# Density of states near the Fermi level and work function of single layers

The table lists the density of states near the Fermi level and work function of 12 single layers. We calculate all values with r2SCAN in GPAW 26.7.0. We first relax all structures with PBE and then carry out the calculations on them.

\begin{tabular}{lrr}
\hline
crystal & DOS within 0.2 eV of the Fermi level (states/eV per atom) & work function (eV) \\
\hline
ReTe2 & 0.603 & 4.033 \\
Ta2Te2C & 0.184 & 4.335 \\
ZrHfBi2Br2 & 0.474 & 4.373 \\
W4Te7S & 0.138 & 4.483 \\
WTe2 & 0.128 & 4.581 \\
CuTe & 0.338 & 4.654 \\
TaNb2Te6 & 0.616 & 4.762 \\
GaSbTe3 & 0.381 & 5.144 \\
TaNbTe2Se2 & 0.636 & 5.320 \\
Ta2PdSe2S4 & 0.126 & 5.548 \\
In2Te3 & 0.280 & 5.655 \\
ZrSnSe4 & 0.147 & 6.144 \\
\hline
\end{tabular}

At 0.636 states/eV per atom, the density of states near the Fermi level of TaNbTe2Se2 is the highest density of states near the Fermi level in the table. The lowest density of states near the Fermi level belongs to Ta2PdSe2S4, with 0.126 states/eV per atom. In this table, the density of states near the Fermi level and the work function show no clear relation. The density of states near the Fermi level is almost the same for WTe2 (0.128 states/eV per atom) and Ta2PdSe2S4 (0.126 states/eV per atom). Their work functions, 4.581 eV and 5.548 eV, are clearly different.